# Table of mean nearest-neighbour distance and density of states near the Fermi level for films with (0001) faces

Using VASP 6.6.1 with r2SCAN, we calculated the mean nearest-neighbour distance and density of states near the Fermi level of 16 films with (0001) faces. Here are the numbers.

| crystal | crystal structure | film | mean nearest-neighbour distance (Å) | DOS within 0.2 eV of the Fermi level (states/eV per atom) |
|---|---|---|---|---|
| La(0001) | hcp | 11.9 Å | 3.5907 | 1.77 |
| HfTi3(0001) | P6_3/mmc | 4.7 Å | 2.6838 | 1.64 |
| Zr3Al(0001) | P6_3/mmc | 10.0 Å | 2.9815 | 1.42 |
| Ti(0001) | hcp | 11.6 Å | 2.7764 | 1.38 |
| Ru(0001) | hcp | 10.7 Å | 2.5904 | 1.11 |
| AlRh3(0001) | P6_3/mmc | 8.6 Å | 2.6056 | 1.10 |
| WMo2(0001) | CdI2 type | 13.6 Å | 2.6354 | 0.79 |
| TiNi3(0001) | P6_3/mmc | 14.4 Å | 2.4636 | 0.61 |
| NbSi2(0001) | P6_222 | 13.1 Å | 2.5692 | 0.61 |
| TaGe2(0001) | P6_222 | 11.2 Å | 2.5864 | 0.60 |
| Li(0001) | R-3m | 5.0 Å | 2.9263 | 0.50 |
| BaPb3(0001) | R-3m | 5.7 Å | 3.3312 | 0.49 |
| Cu(0001) | hcp | 16.5 Å | 2.5218 | 0.33 |
| Ag(0001) | R-3m | 4.7 Å | 2.8842 | 0.28 |
| Bi(0001) | R-3m | 11.6 Å | 3.0735 | 0.12 |
| Sb(0001) | R-3m | 18.4 Å | 2.9285 | 0.09 |

For the mean nearest-neighbour distance, the range runs from 2.4636 Å for TiNi3(0001) up to 3.5907 Å for La(0001). We see no clear link between the density of states near the Fermi level and the mean nearest-neighbour distance for these crystals.